**Crystals of three elements: Debye temperature and elastic constant C12**

For 10 crystals of three elements, the Debye temperature and elastic constant C12 were calculated with PET-OMat-S in UPET, and the results are collected in the table. Mean atomic masses are given for reference. They follow from the chemical formulas and are not results of the calculations.

```
crystal,elastic Debye temperature (K),C12 (GPa),mean atomic mass (u)
Li4InH4 (I4/m),458,26.5,16.29
ZrCoAs (half-Heusler),431,72.2,75.03
SrPtSn3 (I4mm),166,46.1,127.77
B2PN (P-4m2),1250,63.5,16.65
In4CuPd (P4/mmm),197,47.0,104.87
InBAs2 (P-4m2),304,44.1,68.87
Cr2BiSb (P-6m2),250,50.3,108.68
MnCo3Ni (R3m),494,78.2,58.09
CoPdRu2 (P4/mmm),435,127.8,91.87
Ni6SiGe2 (P-6),409,140.2,58.39
```

The Debye temperature ranges from 166 K for SrPtSn3 to 1250 K for B2PN. The mean atomic mass and the Debye temperature broadly move in opposite directions: where the mean atomic mass is higher, the Debye temperature is mostly lower. CoPdRu2 and InBAs2 go against this tendency. The mean atomic mass of CoPdRu2 is higher (91.87 u against 68.87 u), while its Debye temperature is higher: 435 K against 304 K.